Calculated band gaps of crystals of three elements

The band gaps given here for 16 crystals of three elements are calculated values, obtained with PBE0@PBE in GPAW. Relaxation of the crystal structures had been carried out with PBEsol before these calculations. The mean atomic mass follows from the composition and is therefore not a calculated result.

```
crystal          structure  mean atomic mass (u)  band gap (eV)
Si4GeC5                I-4                  24.5           2.96
Si2GeO6                 C2                  25.0           7.47
Si3Ge3N8                C2                  29.6           5.22
MgZn2O3                 Cm                  33.8           3.93
MgZn6O7               C2/m                  37.8           3.77
WMoO6               P6/mmm                  47.0           2.48
NaSrP                P-62m                  47.2           2.81
RbKCl2              P4/mmm                  48.9           7.15
Zn3CdS4                 Pm                  54.6           3.70
CdZnS2                  Pm                  60.5           3.17
Zn4TeS3                 Cm                  60.7           2.60
Hf3GeO8               C2/m                  61.3           4.95
SrHfO3    cubic perovskite                  62.8           6.26
Hf5SiN8                I-4                  73.8           3.41
Al2GaSb3              Imm2                  81.5           1.94
CsPbCl3               Pnma                  89.3           4.93
```

No clear relation between the band gap and the mean atomic mass is apparent in this table. Hf3GeO8 and CsPbCl3 are nearly alike in band gap (4.95 eV and 4.93 eV) yet differ clearly in mean atomic mass (61.3 u and 89.3 u). The band gap ranges from 1.94 eV for Al2GaSb3 to 7.47 eV for Si2GeO6.